For this part of the report we calculated the change in volume per atom, density of states near the Fermi level and distance to the site's neighbours of 12 point defects in crystals that contain selenium using PBE+D3(BJ) in VASP 6.6.1, and the results are collected in the table.

```
crystal      crystal structure                                                                defect  change in volume (%)  DOS within 0.4 eV of the Fermi level (states/eV per atom)  mean distance to neighbours (Å)
In2Sb2Te5Se                 Cm                                                                10% Bi                 -0.16                                                      0.362                           3.0342
NbWSe2S2                  P3m1                                                              12.5% Sb                  0.46                                                      0.341                           2.9527
Bi3Se4                    R-3m                                                                 25% P                 -4.59                                                      0.036                           2.9149
PtSe2                CdI2 type  Sn-doped, +2.4% biaxial strain in the (0001) plane, cell of 27 atoms                  2.65                                                      0.290                           2.7023
PtSeS                     P2/m                                                              12.5% Sb                  1.37                                                      0.223                           2.6427
ScVSe2S2                  P3m1                                            Br-doped, cell of 24 atoms                  1.69                                                      0.477                           2.5795
Ga2Hg2TeSe3               P3m1                                                                25% Cd                 -0.17                                                      0.436                           2.5631
Mo4Te3SeS4                P3m1                                                                25% Cl                  0.97                                                      0.297                           2.5566
TaSnSe4                  P-3m1                                            Al-doped, cell of 24 atoms                 -2.52                                                      0.391                           2.5489
Pt4Te4Se3S                P3m1                                                                25% As                 -2.99                                                      0.348                           2.5392
Pt4TeSe5S2                  Cm                                                              16.7% As                 -0.55                                                      0.263                           2.5351
WSnSe2S2                  P3m1                                             V-doped, cell of 24 atoms                 -1.37                                                      0.279                           2.4799
```

Comparing the change in volume per atom with the density of states near the Fermi level does not show a clear pattern for these crystals.